**A look at density, lattice parameter a and maximum atomic spin moment in crystals with the spinel structure**

Using VASP and PBE, we calculated the density, lattice parameter a and maximum atomic spin moment for 14 crystals with the spinel structure, and the table shows the results. Unlike the other properties, the mean atomic mass needs no calculation beyond simple arithmetic, since it comes straight from the formula.

```
crystal	mean atomic mass (u)	density (g/cm³)	a (Å)	max. spin moment of an atom (μB)
ZnCr2S4	42.5	3.9	10.03	2.9
MgV2O4	27.2	4.2	8.45	1.8
Cu2SnO4	44.3	6.2	8.71	0.6
MnFe2O4	32.9	5.1	8.45	3.7
AlFe2O4	29.0	4.6	8.34	3.8
CrGa2O4	36.5	5.4	8.55	3.5
FeAl2O4	24.8	4.2	8.21	3.5
MgCr2O4	27.5	4.3	8.42	2.9
MnCr2S4	41.0	3.7	10.12	4.2
MnGa2O4	36.9	5.5	8.55	4.4
ZnCr2Se4	69.3	5.4	10.59	3.0
CoRh2O4	47.0	7.0	8.56	2.4
ZnCr2Te4	97.1	6.0	11.43	3.0
ZnCr2O4	33.3	5.2	8.42	2.8
```

Sorting the crystals by maximum atomic spin moment does not bring any clear order to their densities. MnGa2O4 has the largest maximum atomic spin moment in the table, at 4.4 μB, and Cu2SnO4 the smallest, at 0.6 μB.